Computed data for crystals that contain scandium: minimum direct gaps

The table lists the calculated minimum direct gaps of 14 crystals that contain scandium, obtained with r2SCANh in VASP. Before the calculations, each structure was relaxed with PBE. The column of mean atomic mass comes from the formula, not from the calculations.

```
crystal	structure	mean atomic mass (u)	minimum direct gap (eV)
Sc2HfSiO7	Cm	37	6.120
Sc2AlGaO6	R3	28	6.015
LuScO3	R32	54	5.877
Sc2TiSiO7	Cm	25	5.512
Sc2AlInO6	R3	33	5.299
La2LuScO6	Pm	59	4.790
ScN	zinc blende	29	3.546
ScInN2	R-3m	47	3.471
ScBN2	P3m1	21	3.164
ScN	P6_3/mmc	29	2.253
Y2ScInN4	Pmmm	49	1.705
Sc2PbTe4	Pnma	115	1.585
Sc3AlN4	Cmmm	27	1.339
ScN	NiAs type	29	1.037
```

For these crystals, mean atomic mass and minimum direct gap are not clearly related.